On the density, maximum atomic spin moment and mean nearest-neighbour distance of crystals of three elements

Here we turn to 6 crystals of three elements. Their density, maximum atomic spin moment and mean nearest-neighbour distance, as listed in the table, come from calculations with r2SCAN performed in VASP. The column for mean atomic mass stands apart from the others, being derived from the formula rather than calculated.

| crystal | mean atomic mass (u) | density (g/cm³) | max. spin moment of an atom (μB) | mean nearest-neighbour distance (Å) |
|---|---|---|---|---|
| InFeO3 (R3c) | 44 | 6.33 | 4.143 | 1.9782 |
| TaVO4 (I-4m2) | 49 | 6.71 | 1.878 | 1.9818 |
| Fe3Co3Pt2 (P-4m2) | 92 | 12.10 | 3.151 | 2.5777 |
| GdInN2 (R-3m) | 75 | 8.91 | 6.752 | 2.4011 |
| Mn5AlSi4 (P4/mmm) | 41 | 5.91 | 2.673 | 2.4311 |
| VCrO4 (Cmcm) | 28 | 4.01 | 2.817 | 1.7537 |

The largest mean nearest-neighbour distance in the table, 2.5777 Å, belongs to Fe3Co3Pt2, whereas VCrO4 has the smallest, 1.7537 Å. The table shows a general tendency for the density to rise with the mean nearest-neighbour distance, even if individual crystals depart from it. A comparison of Mn5AlSi4 with TaVO4 runs the other way. With 2.4311 Å against 1.9818 Å, the mean nearest-neighbour distance of Mn5AlSi4 is larger, while its density, 5.91 g/cm³ against 6.71 g/cm³, is lower.